This page lists the formation energy and shear modulus of 16 crystals that contain selenium. I calculated all values with r2SCAN in VASP.

```
crystal                formation energy (eV/atom)  shear modulus (GPa)
Mg2SeS (P3m1)                              −1.555                 19.2
MgVSe2 (C2/m)                              −1.199                 47.2
Hg6Se5S (R3)                               −0.227                 13.3
Cd5HgSe6 (P31m)                            −0.664                 14.5
IrSbSe (P2_13)                             −0.559                 90.4
NbSe (NiAs type)                           −0.664                 81.9
Ir3Pb2Se2 (R-3m)                           −0.092                 44.8
AlCdSbSe (R3m)                             −0.539                 23.9
Pb2SeS (P-3m1)                             −0.676                 30.7
Al2GaCd3As3Se3 (Cm)                        −0.637                 28.4
Hg4SeS3 (P3m1)                             −0.199                 14.1
InAgTeSe (I2_12_12_1)                      −0.444                 13.7
MnBe3Se4 (P-43m)                           −0.875                 38.0
LaTlSe2 (R-3m)                             −1.675                 20.6
Cd4SeS3 (Amm2)                             −0.778                 16.6
Pb2SeS (C2/m)                              −0.674                 30.4
```

Of all entries, IrSbSe has the highest shear modulus, at 90.4 GPa, and Hg6Se5S has the lowest, at 13.3 GPa. Knowing the shear modulus of a crystal here tells you little about its formation energy. For the crystals that contain mercury, 3 in all, the shear modulus averages 14.0 GPa. For the remaining ones it averages 37.4 GPa.